## Longitudinal speed of sound, Debye temperature and bulk modulus of crystals of space group P2/m from calculation

We calculated the longitudinal speed of sound, Debye temperature and bulk modulus of 14 crystals of space group P2/m with PET-OMat-S as implemented in UPET, and the table that follows reports the values obtained.

| crystal | longitudinal speed of sound (km/s) | elastic Debye temperature (K) | bulk modulus (GPa) |
|---|---|---|---|
| VCrW2N4 | 7.4 | 688 | 332.86 |
| HfTiNbVN4 | 7.2 | 604 | 256.87 |
| TiNb2N3 | 7.4 | 554 | 270.15 |
| Cr7W | 6.3 | 514 | 211.47 |
| Hf5NbN6 | 5.8 | 470 | 256.31 |
| TiTaAl4 | 6.1 | 463 | 119.53 |
| CoRh | 4.7 | 425 | 102.75 |
| HfTa2N3 | 5.2 | 353 | 283.00 |
| Ta3Nb2Ru5 | 5.2 | 345 | 235.69 |
| Al8Cd2NiPt | 4.8 | 296 | 79.67 |
| AlCu2Ag | 4.6 | 284 | 116.29 |
| CaY2Se4 | 4.1 | 262 | 40.17 |
| Pb6Te2SeS3 | 3.2 | 186 | 46.09 |
| CuAu3Sn4 | 3.2 | 179 | 71.21 |

The bulk modulus of VCrW2N4, 332.86 GPa, is the highest in the set, whereas that of CaY2Se4, 40.17 GPa, is the lowest. Crystals with a higher bulk modulus tend to have a higher longitudinal speed of sound as well, although the trend is not strict.

One pair that departs from this trend is HfTa2N3 and Cr7W. Although the bulk modulus of HfTa2N3 is higher (283.00 GPa compared with 211.47 GPa), its longitudinal speed of sound of 5.2 km/s is lower than the 6.3 km/s found for Cr7W. The same kind of deviation also occurs for Ta3Nb2Ru5 relative to TiTaAl4, where a higher bulk modulus (235.69 GPa versus 119.53 GPa) is accompanied by a longitudinal speed of sound that is lower (5.2 km/s versus 6.1 km/s). The 5 crystals that contain nitrogen have a mean bulk modulus of 279.84 GPa, while the remaining crystals average 113.65 GPa.

These results say nothing about whether all of the crystals can be made, and some of them have so far existed only on paper.